Sheets that contain selenium compared by layer spacing and mean nearest-neighbour distance

For 10 sheets that contain selenium, layer spacing and mean nearest-neighbour distance were computed using SevenNet-0+D3(BJ) in SevenNet, and the results are collected below.

```
crystal                       form  layer spacing (Å)  mean nearest-neighbour distance (Å)
Bi2Te2Se                  3 layers               9.99                                 3.05
BiSbTe2Se                 2 layers               9.94                                 2.98
Sb2Te2Se                  2 layers              10.14                                 2.95
Sb2Se3                    3 layers               9.39                                 2.83
SbAsTeSe2  turned 180°, Se over As               9.47                                 2.78
BiSe2                     2 layers               4.83                                 2.63
In6Se5S                   2 layers               8.45                                 2.63
WSe2                      4 layers               6.44                                 2.54
PtSe2         parallel, Se over Pt               5.25                                 2.52
GaInSeS                   3 layers               8.08                                 2.50
```

A larger layer spacing tends to come with a larger mean nearest-neighbour distance in this set. GaInSeS and BiSe2 go against this: GaInSeS has the larger layer spacing (8.08 Å against 4.83 Å), yet its mean nearest-neighbour distance is smaller, 2.50 Å against 2.63 Å. Of all entries, Bi2Te2Se has the largest mean nearest-neighbour distance (3.05 Å) and GaInSeS the smallest (2.50 Å).